Below are 7 crystals that contain scandium with their maximum zone-centre phonon frequency without LO shift and mean nearest-neighbour distance. The values come from calculations with BEEF-vdW, run in VASP.

```
crystal      structure  max. phonon at Γ, no LO shift (cm⁻¹)  mean nearest-neighbour distance (Å)
Ca2ScTaO6        Fm-3m                                 877.2                                 2.17
ScTaSn2O6        Fm-3m                                 826.5                                 2.19
ScAuO2            R-3m                                 618.2                                 2.10
Mg2Sc2Te2S3      P-3m1                                 453.7                                 2.58
Y2Sc2O          P4/mmm                                 416.4                                 2.53
Y3ScO            Pm-3m                                 302.0                                 2.64
ScAuTe2           R-3m                                 229.6                                 2.70
```

The maximum zone-centre phonon frequency without LO shift is highest for Ca2ScTaO6 (877.2 cm⁻¹) and lowest for ScAuTe2 (229.6 cm⁻¹). Crystals with a larger mean nearest-neighbour distance mostly have a lower maximum zone-centre phonon frequency without LO shift. The tendency does not hold for Ca2ScTaO6 and ScAuO2. The mean nearest-neighbour distance of Ca2ScTaO6 is larger (2.17 Å, against 2.10 Å for ScAuO2). Its maximum zone-centre phonon frequency without LO shift is higher (877.2 cm⁻¹, against 618.2 cm⁻¹).